I ran PBEsol calculations in VASP 6.6.1 for 9 crystals of space group R-3c. The table gives their mean nearest-neighbour distance and formation energy. The mean atomic mass is simply taken from the composition.

```
crystal   mean nearest-neighbour distance (Å)  mean atomic mass (u)  formation energy (eV/atom)
VF3                                    1.9243                    27                       −2.87
Co3C                                   1.8540                    47                        0.07
K6Br4O                                 2.8393                    52                       −1.65
SrHfO3                                 2.1572                    63                       −3.51
Fe2Se3                                 2.3449                    70                       −0.34
Ga2Se3                                 2.5261                    75                       −0.42
Ni2CuSn3                               2.5311                    90                       −0.23
CuPd2Sn3                               2.6467                   105                       −0.39
Cs6I4O                                 3.2224                   120                       −1.56
```

The largest mean nearest-neighbour distance belongs to Cs6I4O, with 3.2224 Å. The smallest belongs to Co3C, with 1.8540 Å. Crystals with a higher mean atomic mass mostly have a larger mean nearest-neighbour distance as well. It is a tendency, not a strict rule. Compare Ga2Se3 with K6Br4O. Ga2Se3 has the higher mean atomic mass of the two, 75 u against 52 u. Its mean nearest-neighbour distance is still smaller, 2.5261 Å against 2.8393 Å.